The table below holds calculated values of minimum direct gap and mean nearest-neighbour distance for 13 crystals that contain iodine. All of them come from r2SCAN runs in the unnamed code.

```json
[
  {"crystal": "K4PI", "structure": "R-3m", "minimum direct gap (eV)": 0.41, "mean nearest-neighbour distance (Å)": 3.27},
  {"crystal": "TlCdI3", "structure": "Cmcm", "minimum direct gap (eV)": 2.60, "mean nearest-neighbour distance (Å)": 3.10},
  {"crystal": "RbSnI3", "structure": "cubic perovskite", "minimum direct gap (eV)": 0.47, "mean nearest-neighbour distance (Å)": 3.36},
  {"crystal": "TlPbI3", "structure": "Cmcm", "minimum direct gap (eV)": 2.53, "mean nearest-neighbour distance (Å)": 3.28},
  {"crystal": "TlGeI3", "structure": "Cmcm", "minimum direct gap (eV)": 2.02, "mean nearest-neighbour distance (Å)": 3.11},
  {"crystal": "AgBiAsI", "structure": "R3m", "minimum direct gap (eV)": 1.00, "mean nearest-neighbour distance (Å)": 2.90},
  {"crystal": "Na3CuI4", "structure": "P-43m", "minimum direct gap (eV)": 2.60, "mean nearest-neighbour distance (Å)": 2.80},
  {"crystal": "ScSnSe2I", "structure": "I-4m2", "minimum direct gap (eV)": 0.82, "mean nearest-neighbour distance (Å)": 2.76},
  {"crystal": "SnAs2H5CI3", "structure": "Amm2", "minimum direct gap (eV)": 1.49, "mean nearest-neighbour distance (Å)": 1.86},
  {"crystal": "ScGeSe2I", "structure": "I-4m2", "minimum direct gap (eV)": 1.10, "mean nearest-neighbour distance (Å)": 2.69},
  {"crystal": "Cs2RbPb3I9", "structure": "P-3m1", "minimum direct gap (eV)": 1.71, "mean nearest-neighbour distance (Å)": 3.42},
  {"crystal": "CuAgI2", "structure": "P3m1", "minimum direct gap (eV)": 1.49, "mean nearest-neighbour distance (Å)": 2.67},
  {"crystal": "K2Na2I2O", "structure": "I4/mmm", "minimum direct gap (eV)": 2.00, "mean nearest-neighbour distance (Å)": 2.60}
]
```

Cs2RbPb3I9 has the largest mean nearest-neighbour distance in the table, 3.42 Å, and SnAs2H5CI3 the smallest, 1.86 Å. The mean nearest-neighbour distance and the minimum direct gap show no clear relation in this table. RbSnI3 and Cs2RbPb3I9 match closely in mean nearest-neighbour distance, 3.36 Å against 3.42 Å, but not in minimum direct gap, 0.47 eV against 1.71 eV.